**Calculated mean nearest-neighbour distance, refractive index and Poisson's ratio of crystals that contain oxygen**

This table contains 7 crystals that contain oxygen. Their mean nearest-neighbour distance, refractive index and Poisson's ratio were computed in the unnamed plane-wave code with PBEsol.

| crystal | structure | mean nearest-neighbour distance (Å) | long-wavelength refractive index | Poisson's ratio |
|---|---|---|---|---|
| Bi4IBr3O4 | Pm | 2.49 | 2.7 | 0.27 |
| ZrHf3O8 | P1 | 2.06 | 2.3 | 0.28 |
| Zr3HfO8 | P1 | 2.06 | 2.3 | 0.28 |
| NbAlO4 | Pbcn | 1.89 | 2.4 | 0.29 |
| HfO2 | rutile | 2.08 | 2.2 | 0.30 |
| SrAl2Ge2O8 | P-3 | 1.80 | 1.7 | 0.33 |
| MgZnO2 | R3m | 1.97 | 2.0 | 0.35 |

Crystals with a higher Poisson's ratio tend to have a lower refractive index. Against the trend, a higher Poisson's ratio is found for NbAlO4 than for ZrHf3O8 (0.29 and 0.28), whereas the refractive index of NbAlO4 is higher: 2.4, compared with 2.3. Of all entries, Bi4IBr3O4 has the highest refractive index, at 2.7, while SrAl2Ge2O8 has the lowest, at 1.7.